## Calculated change in volume per atom and distance to the site's neighbours for point defects in crystals that contain selenium

The table below lists change in volume per atom and distance to the site's neighbours for 9 point defects in crystals that contain selenium, calculated with SevenNet-l3i5+D3(BJ) in SevenNet.

| crystal | crystal structure | defect | change in volume (%) | mean distance to neighbours (Å) |
|---|---|---|---|---|
| Zn2SeS | R3m | P-doped, cell of 28 atoms | -0.7 | 2.299 |
| PdSeS | P2_1/c | 25% Ir | -2.6 | 2.380 |
| GaSe | P6_3/mmc | Si-doped, cell of 32 atoms | -0.7 | 2.394 |
| SiSe2 | Ibam | 8.33% Al, +1% biaxial strain in the (100) plane | -1.9 | 2.416 |
| W4SeS7 | Pm | 14.3% P | 0.7 | 2.431 |
| InSe | P6_3/mmc | Nb-doped, cell of 32 atoms | -0.6 | 2.522 |
| FeSe2 | Pnnm | I-doped, cell of 24 atoms | 2.5 | 2.540 |
| ZnSe | wurtzite | Bi-doped, +0.75% biaxial strain in the (0001) plane, cell of 36 atoms | 0.9 | 2.632 |
| ZrHfSnSe6 | P3m1 | Br-doped, cell of 36 atoms | 0.8 | 2.897 |

I-doped FeSe2 has the largest change in volume per atom here, at 2.5 %, and PdSeS with 25% Ir the smallest, at -2.6 %. On the whole, the distance to the site's neighbours rises with the change in volume per atom: where the change in volume per atom is larger, the distance to the site's neighbours is mostly larger too. Compare I-doped FeSe2 and Br-doped ZrHfSnSe6: change in volume per atom 2.5 % and 0.8 %, distance to the site's neighbours 2.540 Å and 2.897 Å. Here the crystal with the larger change in volume per atom has the smaller distance to the site's neighbours, against the trend.